### Crystals of three elements: net spin moment per atom, volume per atom, formation energy and density

The table lists the net spin moment per atom, volume per atom, formation energy and density of 8 crystals of three elements, calculated with r2SCAN in VASP.

| crystal | net moment per atom (μB) | volume per atom (Å³) | formation energy (eV/atom) | density (g/cm³) |
|---|---|---|---|---|
| ZrNiO3 (R3c) | 0.00 | 11.275 | −2.693 | 5.830 |
| HfNiO3 (R3c) | 0.00 | 11.077 | −2.785 | 8.550 |
| TiVO4 (Pmc2_1) | 0.17 | 15.980 | −2.952 | 2.820 |
| Na2VO3 (Cmc2_1) | 0.17 | 13.689 | −2.351 | 2.930 |
| Ni2PbO3 (Cmmm) | 0.22 | 13.482 | −0.952 | 7.649 |
| MgNi2O4 (spinel) | 0.29 | 9.860 | −1.633 | 4.949 |
| AlCo5Si4 (P4/mmm) | 0.41 | 10.662 | −0.447 | 6.759 |
| CaMn2Se3 (P-3m1) | 1.67 | 22.100 | −1.339 | 4.845 |

The mean net spin moment per atom is 0.13 μB for the 4 crystals that contain nickel and 0.60 μB for the rest. Crystals with a larger net spin moment per atom generally have a higher formation energy as well. TiVO4 departs from this tendency: its net spin moment per atom is larger than that of ZrNiO3 (0.17 μB against 0.00 μB), yet its formation energy is lower (−2.952 eV/atom against −2.693 eV/atom).